## Crystals that contain tin: mean nearest-neighbour distance and Fermi velocity

The table lists the mean nearest-neighbour distance and Fermi velocity of 8 crystals that contain tin. All values were calculated with PBEsol in VASP.

```
crystal  structure  mean nearest-neighbour distance (Å)  mean Fermi velocity (×10⁵ m/s)
TiSnS         P3m1                                2.548                           3.940
Ni3Sn       I4/mmm                                2.577                           4.036
HgSnBi2        R3m                                2.886                           5.664
GaNiSn        I4mm                                2.583                           6.841
LuPtSn2     P4/mmm                                3.059                           6.993
InPdSn2      P-3m1                                2.750                           7.312
Ag2AuSn     P4/mmm                                2.915                          11.137
InSn     CsCl type                                3.237                          13.341
```

Of all the crystals, InSn has the largest mean nearest-neighbour distance. It is 3.237 Å. At the other end stands TiSnS, with 2.548 Å. The mean nearest-neighbour distance and the Fermi velocity mostly rise together. A crystal with a larger mean nearest-neighbour distance usually has a higher Fermi velocity. The trend fails for HgSnBi2 and GaNiSn. Their mean nearest-neighbour distance values are 2.886 Å and 2.583 Å. Their Fermi velocity values are 5.664 ×10⁵ m/s and 6.841 ×10⁵ m/s. The Fermi velocity of HgSnBi2 is lower, although its mean nearest-neighbour distance is larger.